For 19 films with (11-20) faces, the minimum direct gap and electron affinity were calculated with PBE0@PBE, using GPAW 26.7.0. The results are collected in the following table. The atomic positions and cells had been relaxed with PBE before the present calculations were made.

| crystal | crystal structure | film | minimum direct gap (eV) | electron affinity (eV) |
|---|---|---|---|---|
| NaYF4(11-20) | R-3m | 3.9 Å | 9.49 | 1.104 |
| YAlO3(11-20) | R-3c | 10.6 Å | 6.41 | 1.751 |
| SrPbCl4(11-20) | R-3m | 10.0 Å | 6.00 | 2.088 |
| LaYO3(11-20) | P3m1 | 3.8 Å | 5.31 | 0.945 |
| Zn3TeSeS(11-20) | P3m1 | 4.1 Å | 4.20 | 2.643 |
| Mg3TeSeS(11-20) | P3m1 | 6.4 Å | 3.83 | 2.727 |
| Si5Ge(11-20) | P3m1 | 3.9 Å, H-capped | 3.51 | 2.344 |
| MgZnTe2(11-20) | P3m1 | 11.2 Å | 3.46 | 2.954 |
| Zn3CdSe2S2(11-20) | P3m1 | 10.0 Å | 3.31 | 3.459 |
| BeCdTeSe(11-20) | P3m1 | 8.3 Å | 3.27 | 3.238 |
| Ga3AlAs4(11-20) | P3m1 | 4.1 Å | 3.24 | 3.096 |
| YAl2InN4(11-20) | P3m1 | 6.8 Å | 3.22 | 2.489 |
| AlAs(11-20) | wurtzite | 12.1 Å | 2.98 | 3.269 |
| Ga2AsP(11-20) | R3m | 8.0 Å | 2.87 | 3.385 |
| Al2InSb3(11-20) | P3m1 | 4.5 Å | 2.60 | 3.131 |
| MgHgTeSe(11-20) | R3m | 13.5 Å | 2.26 | 3.812 |
| GaAlSb2(11-20) | P3m1 | 6.6 Å | 2.14 | 4.042 |
| InAlSb2(11-20) | R3m | 9.1 Å | 2.13 | 3.374 |
| SiSnC2(11-20) | P3m1 | 8.4 Å | 1.68 | 4.005 |

The electron affinity and the minimum direct gap largely ran against each other: a larger electron affinity usually came with a smaller minimum direct gap. An exception was found in Zn3CdSe2S2(11-20) and Al2InSb3(11-20). Although the electron affinity was larger for Zn3CdSe2S2(11-20) (3.459 eV) than for Al2InSb3(11-20) (3.131 eV), the minimum direct gap of Zn3CdSe2S2(11-20) was larger: 3.31 eV against 2.60 eV. Of all the crystals listed, NaYF4(11-20) had the largest minimum direct gap and SiSnC2(11-20) the smallest. For the 4 crystals that contain yttrium, the mean minimum direct gap was 6.11 eV. For the rest of the table it was 3.17 eV.